For 9 crystals that contain lutetium, the formation energy, shear modulus and Poisson's ratio were calculated with PBEsol using SIESTA 5.4.2, and the results are collected in the following table.

| crystal | structure | formation energy (eV/atom) | shear modulus (GPa) | Poisson's ratio |
|---|---|---|---|---|
| RbLuTe2 | R-3m | −1.37 | 19.6 | 0.25 |
| LiLuF4 | P2/c | −3.84 | 28.2 | 0.36 |
| LuH2Cl | P6/mmm | −1.22 | 28.5 | 0.31 |
| LuAuO2 | P6_3/mmc | −2.26 | 29.2 | 0.40 |
| Lu2MgIn | Heusler | −0.28 | 30.1 | 0.29 |
| Lu2MgGa | Heusler | −0.31 | 34.8 | 0.27 |
| Lu2MgAl | Heusler | −0.24 | 38.3 | 0.24 |
| LuAuSn | half-Heusler | −0.80 | 47.3 | 0.29 |
| LuYO3 | P3m1 | −3.67 | 49.5 | 0.36 |

Sorting the crystals by Poisson's ratio reveals a general tendency for the formation energy to be lower where the Poisson's ratio is higher. Comparing Lu2MgIn with RbLuTe2 shows a departure from the tendency: Lu2MgIn has the higher Poisson's ratio (0.29 versus 0.25) but the higher formation energy (−0.28 eV/atom versus −1.37 eV/atom). For the 3 crystals that contain magnesium, the Poisson's ratio averages 0.27. The remaining entries average 0.33.